Results for crystals of space group P2/m: volume per atom and shear modulus

For 7 crystals of space group P2/m, we calculated the volume per atom and shear modulus with PET-OMAD-S, using UPET. The results are collected in the table below.

```
crystal    volume per atom (Å³)  shear modulus (GPa)
WMo3N4                      9.8                  203
NbW3O8                     11.1                  125
Nb3MoSi8                   14.1                  114
Zn3Pt4Si3                  15.4                   50
Zn3Ga3Pt4                  16.0                   43
Zn3Pt4Ge3                  16.2                   41
Zn3Pt4Sn3                  18.1                   36
```

Sorting the crystals by volume per atom gives exactly the reverse of their order by shear modulus, with no exceptions. At the top end of the shear modulus values sits WMo3N4 with 203 GPa. At the bottom end is Zn3Pt4Sn3 with 36 GPa. Down the group, the shear modulus decreases without interruption: Zn3Pt4Si3 50 GPa, Zn3Pt4Ge3 41 GPa, Zn3Pt4Sn3 36 GPa. Averaged over the 4 crystals that contain zinc, the shear modulus is 42 GPa. For the remaining crystals it is 147 GPa.